Here are 11 crystals of space group I4/mmm, each with its net spin moment per atom, degree of spin polarisation near the Fermi level, formation energy and mean nearest-neighbour distance as calculated with PBEsol in VASP 6.6.1.

| crystal | net moment per atom (μB) | degree of spin polarisation (%) | formation energy (eV/atom) | mean nearest-neighbour distance (Å) |
|---|---|---|---|---|
| Rb3TiF6 | 0.099 | 97 | −2.97 | 2.185 |
| Sr2VO4 | 0.117 | 82 | −2.89 | 2.085 |
| Na2CuO2 | 0.200 | 95 | −1.07 | 1.987 |
| Ni2Cu2Ru | 0.217 | 45 | 0.18 | 2.467 |
| RbFe2As2 | 0.290 | 66 | −0.30 | 2.536 |
| Sr2MnS4 | 0.454 | 38 | −1.38 | 2.484 |
| CsMn2P2 | 0.707 | 65 | −0.52 | 2.510 |
| TbNi2B2C | 0.972 | 71 | −0.56 | 1.845 |
| Mn3N2 | 1.300 | 32 | −0.33 | 1.897 |
| GdRu2Pb2 | 1.399 | 27 | 0.19 | 2.790 |
| FeCo4 | 1.764 | 59 | 0.03 | 2.425 |

By net spin moment per atom, FeCo4 comes out on top with 1.764 μB and Rb3TiF6 at the bottom with 0.099 μB. As a rule, a higher degree of spin polarisation near the Fermi level comes with a smaller net spin moment per atom here, with some exceptions. The tendency does not hold for TbNi2B2C and Ni2Cu2Ru. With 71 %, TbNi2B2C has a higher degree of spin polarisation near the Fermi level than Ni2Cu2Ru (45 %), while its net spin moment per atom, 0.972 μB, is larger than that of Ni2Cu2Ru (0.217 μB).